Volume per atom, minimum direct gap and density computed for a set of crystals that contain nitrogen

This table records the volume per atom, minimum direct gap and density obtained for 10 crystals that contain nitrogen. All values were calculated with AM05 in SIESTA.

```
crystal    structure  volume per atom (Å³)  minimum direct gap (eV)  density (g/cm³)
AlN         P6_3/mmc                 9.832                    3.593              3.5
Si3N4          Fd-3m                 8.347                    3.240              4.0
Rb2PNO6           Pm                19.914                    3.040              2.6
Li3AgH8N4        I-4                 8.584                    2.078              2.3
YGaN2           R-3m                11.908                    1.842              6.5
Al2InN3        I-4m2                12.086                    1.842              4.8
Sc2AlN3        P-3m1                10.249                    1.763              4.3
ScN         P6_3/mmc                13.236                    1.054              3.7
ScGaIn4N6         P3                14.782                    0.959              6.2
Ba8Bi4NF        C2/m                37.801                    0.767              6.2
```

Crystals with a larger minimum direct gap mostly had a smaller volume per atom. Against this tendency, the volume per atom of Rb2PNO6 (19.914 Å³) was larger than that of Sc2AlN3 (10.249 Å³), even though its minimum direct gap was larger (3.040 eV against 1.763 eV). The largest minimum direct gap was found for AlN, at 3.593 eV. The smallest minimum direct gap belonged to Ba8Bi4NF, at 0.767 eV. Of the entries, 3 contain scandium. Their mean minimum direct gap was 1.259 eV, compared with 2.343 eV for the others.